The table below lists the distance to the site's neighbours, maximum gap near the Fermi level and change in volume per atom of 9 point defects in crystals that contain sulfur, as calculated with LDA in GPAW.

| crystal | crystal structure | defect | mean distance to neighbours (Å) | max. gap near the Fermi level (eV) | change in volume (%) |
|---|---|---|---|---|---|
| Al2CdS4 | spinel | In-doped, cell of 28 atoms | 2.4748 | 1.8 | 0.7 |
| Zn8SeS7 | P3m1 | As-doped, cell of 48 atoms | 2.3438 | 1.5 | 0.5 |
| SrLi2GeS4 | I-42m | 6.25% Cl, +0.8% biaxial strain in the (001) plane | 2.5088 | 1.3 | 0.5 |
| Mg2TeS | P3m1 | 25% Br | 2.7102 | 1.1 | -1.9 |
| ZnCd3S4 | P-43m | Cu-doped, cell of 32 atoms | 2.2588 | 1.0 | -2.4 |
| FeS2 | Pnnm | Se-doped, cell of 24 atoms | 2.2712 | 0.8 | 1.4 |
| WMoS4 | P-6m2 | 25% Sc, −0.5% biaxial strain in the (0001) plane | 2.4409 | 0.5 | -1.0 |
| Cu2GePbS4 | I-4 | 25% Pt, −1.2% biaxial strain in the (001) plane | 2.4288 | 0.3 | -2.3 |
| ZrSnS4 | Imma | Se-doped, cell of 24 atoms | 2.6987 | 0.2 | 0.6 |

With 1.8 eV, In-doped Al2CdS4 shows the largest maximum gap near the Fermi level of the set, while Se-doped ZrSnS4, with 0.2 eV, shows the smallest. Comparing the maximum gap near the Fermi level with the change in volume per atom across the table reveals no evident trend.